# Results for crystals of space group P6_3/mmc that contain silicon: densities of states near the Fermi level

Runs with PBE in CP2K 2026.2 give the densities of states near the Fermi level of 6 crystals of space group P6_3/mmc that contain silicon shown below. The crystal structures come from an earlier relaxation with LDA. Unlike the other values, the mean atomic mass follows directly from the formula.

\begin{tabular}{lrr}
\hline
crystal & DOS within 0.2 eV of the Fermi level (states/eV per atom) & mean atomic mass (u) \\
\hline
Mg2PtSi & 0.2 & 67.9 \\
Pd2Si & 0.4 & 80.3 \\
Ni2Si & 0.5 & 48.5 \\
TaSi & 0.8 & 104.5 \\
Co2Si & 0.8 & 48.7 \\
Ru2Si & 1.3 & 76.7 \\
\hline
\end{tabular}

No clear trend links mean atomic mass to density of states near the Fermi level in this table.